## Computed values of density, product of resistivity and mean free path and maximum zone-centre phonon frequency without LO shift for crystals that contain nickel

This table presents the density, product of resistivity and mean free path and maximum zone-centre phonon frequency without LO shift of 11 crystals that contain nickel. The values were computed with PBE using VASP 6.6.1.

\begin{tabular}{lrrrr}
\hline
crystal & structure & density (g/cm³) & resistivity × mean free path (×10⁻¹⁶ Ω m²) & max. phonon at Γ, no LO shift (cm⁻¹) \\
\hline
CoNiB2 & P4/mmm & 7.4 & 7.53 & 439.9 \\
NiPt & P4/mmm & 15.7 & 4.99 & 229.8 \\
MgInNi2 & Heusler & 7.2 & 7.68 & 272.0 \\
NiS & NiAs type & 5.6 & 11.30 & 273.4 \\
NiRhRu2 & P3m1 & 11.4 & 5.63 & 265.7 \\
Al2NiW & Heusler & 8.8 & 7.38 & 299.2 \\
TiCoNiMo & F-43m & 8.3 & 8.78 & 229.9 \\
TiAlCoNi & P4mm & 6.3 & 11.35 & 367.9 \\
MgNi3Si & Pm-3m & 5.0 & 15.01 & 524.2 \\
NiPb2 & Pnnm & 10.7 & 12.65 & 187.3 \\
Al3Ni2 & P-3m1 & 4.7 & 13.48 & 367.2 \\
\hline
\end{tabular}

The product of resistivity and mean free path ranges from 4.99 ×10⁻¹⁶ Ω m² for NiPt to 15.01 ×10⁻¹⁶ Ω m² for MgNi3Si. A larger product of resistivity and mean free path is usually accompanied by a lower density in this table. Not every crystal fits. NiPb2 has a larger product of resistivity and mean free path than MgInNi2 (12.65 ×10⁻¹⁶ Ω m² against 7.68 ×10⁻¹⁶ Ω m²), but a higher density (10.7 g/cm³ against 7.2 g/cm³).